### Calculated elastic constant C44, shear modulus and elastic constant C11 of crystals that contain ruthenium

The following table gives elastic constant C44, shear modulus and elastic constant C11 for 16 crystals that contain ruthenium. The values were obtained from PBE calculations performed with CP2K 2026.2.

```
crystal                C44 (GPa)  shear modulus (GPa)  C11 (GPa)
PtRu5 (P-6m2)                127               155.94     536.91
RhRu3N (Pm-3m)               114               136.93     520.88
NiPtRu2 (P4mm)               157               140.29     505.56
TaAlRu2 (Heusler)            132               137.05     437.15
CoRuSi2 (P4/mmm)              63                76.88     355.06
TiNbRu2 (P4/mmm)              85                83.31     351.32
HfRu2Ge (P4/mmm)              41                68.94     327.74
VRu (CsCl type)              101                80.93     327.28
AlRu2Mo (Heusler)            111                84.99     322.29
TiNbRu2 (Heusler)             77                66.19     294.42
Ru3Sb (Cu3Au type)            79                65.64     290.87
Al2NiRu (P4/mmm)             107               101.01     280.87
LaRu4As12 (Im-3)              67                72.76     232.56
TiRuTe (half-Heusler)         49                51.12     218.93
Al2Ru (antifluorite)          40                40.60     179.14
Sc4Al3Ru (Im-3m)              93                56.30     128.60
```

As a rule, though not without exception, the crystals with a higher elastic constant C44 also show a higher shear modulus. The tendency does not hold for Sc4Al3Ru and CoRuSi2. Although Sc4Al3Ru has a higher elastic constant C44 (93 GPa, against 63 GPa for CoRuSi2), its shear modulus of 56.30 GPa is lower than the 76.88 GPa of CoRuSi2. Among the crystals listed, NiPtRu2 has the highest elastic constant C44 (157 GPa) and Al2Ru the lowest (40 GPa).